Crystals of space group Pm-3m that contain nitrogen: lattice parameter a, density and density of states near the Fermi level

For 7 crystals of space group Pm-3m that contain nitrogen, the table gives the lattice parameter a, density and density of states near the Fermi level as calculated with LAK using VASP 6.6.1. No calculation is needed for the mean atomic mass, which the formula fixes.

```json
[
  {"crystal": "Ti4BN3", "a (Å)": 4.329, "mean atomic mass (u)": 30.54, "density (g/cm³)": 4.999, "DOS within 0.2 eV of the Fermi level (states/eV per atom)": 0.34},
  {"crystal": "Ti4CN3", "a (Å)": 4.294, "mean atomic mass (u)": 30.69, "density (g/cm³)": 5.148, "DOS within 0.2 eV of the Fermi level (states/eV per atom)": 0.38},
  {"crystal": "Zr4BN3", "a (Å)": 4.698, "mean atomic mass (u)": 52.22, "density (g/cm³)": 6.691, "DOS within 0.2 eV of the Fermi level (states/eV per atom)": 0.30},
  {"crystal": "Cr3GaN", "a (Å)": 3.844, "mean atomic mass (u)": 47.94, "density (g/cm³)": 7.010, "DOS within 0.2 eV of the Fermi level (states/eV per atom)": 0.90},
  {"crystal": "TcN", "a (Å)": 4.063, "mean atomic mass (u)": 55.50, "density (g/cm³)": 8.311, "DOS within 0.2 eV of the Fermi level (states/eV per atom)": 0.65},
  {"crystal": "ZrHf3N4", "a (Å)": 4.567, "mean atomic mass (u)": 85.34, "density (g/cm³)": 11.904, "DOS within 0.2 eV of the Fermi level (states/eV per atom)": 0.31},
  {"crystal": "Hf4CN3", "a (Å)": 4.574, "mean atomic mass (u)": 96.00, "density (g/cm³)": 13.325, "DOS within 0.2 eV of the Fermi level (states/eV per atom)": 0.25}
]
```

As a rule, the lattice parameter a is smaller where the density of states near the Fermi level is higher, with some exceptions. Compared with Hf4CN3, Zr4BN3 has the higher density of states near the Fermi level (0.30 states/eV per atom against 0.25 states/eV per atom) and still the larger lattice parameter a (4.698 Å against 4.574 Å). The lattice parameter a ranges from 3.844 Å for Cr3GaN to 4.698 Å for Zr4BN3.